**Computed values of band gap and mean nearest-neighbour distance across crystals of space group P-4m2 that contain phosphorus**

The following table contains 7 crystals of space group P-4m2 that contain phosphorus. For each, the band gap and mean nearest-neighbour distance were computed with WC in GPAW.

| crystal | band gap (eV) | mean nearest-neighbour distance (Å) |
|---|---|---|
| GaBP2 | 0.2 | 2.11 |
| AlB3P4 | 0.3 | 2.03 |
| AlBP2 | 0.5 | 2.11 |
| Ga2AsP | 0.9 | 2.40 |
| AlIn3P4 | 1.1 | 2.48 |
| Al3GaAs2P2 | 1.4 | 2.41 |
| AlGa3P4 | 1.5 | 2.37 |

A larger mean nearest-neighbour distance mostly goes together with a larger band gap in this table. The tendency does not hold for AlIn3P4 and AlGa3P4: with 2.48 Å the mean nearest-neighbour distance of AlIn3P4 is larger than the 2.37 Å of AlGa3P4, while the band gap of AlIn3P4, 1.1 eV, is smaller than that of AlGa3P4, 1.5 eV. For the 3 crystals that contain boron, the band gap averages 0.3 eV. The corresponding figure for the other crystals is 1.2 eV. The largest band gap in the table belongs to AlGa3P4 (1.5 eV), the smallest to GaBP2 (0.2 eV).